# Distance to the site's neighbours and change in volume per atom of point defects in crystals that contain tellurium

The table lists distance to the site's neighbours and change in volume per atom for 10 point defects in crystals that contain tellurium. All values were calculated with rSCAN in VASP 6.6.1.

| crystal | crystal structure | defect | mean distance to neighbours (Å) | change in volume (%) |
|---|---|---|---|---|
| Cd3HgTe3S | P3m1 | 16.7% P | 2.583 | −4.13 |
| Zr2AlAsTe2 | P-4m2 | Pb-doped, cell of 24 atoms | 2.950 | −4.07 |
| ZnCdTe2 | P3m1 | Se-doped, cell of 36 atoms | 2.619 | −1.14 |
| Li5GaTeN2 | P4/mmm | Sb-doped, cell of 36 atoms | 2.901 | −1.07 |
| SnTe | rock salt | 12.5% S | 3.121 | −0.32 |
| TaTeF2 | P4/mmm | Sb-doped, cell of 32 atoms | 2.673 | −0.17 |
| Mg3PbTe2Se2 | R3m | Ag-doped, cell of 32 atoms | 2.913 | 0.03 |
| MgCd6Te6Se | Cm | 8.33% In | 2.859 | 1.26 |
| Cd4Te3Se | P-43m | Bi-doped, cell of 32 atoms | 2.847 | 1.55 |
| Bi2TeO2 | I4/mmm | 25% P | 2.577 | 11.13 |

The distance to the site's neighbours does not follow the change in volume per atom in any clear way. The change in volume per atom of Bi2TeO2 with 25% P is the largest here, at 11.13 %. That of Cd3HgTe3S with 16.7% P is the smallest, at −4.13 %.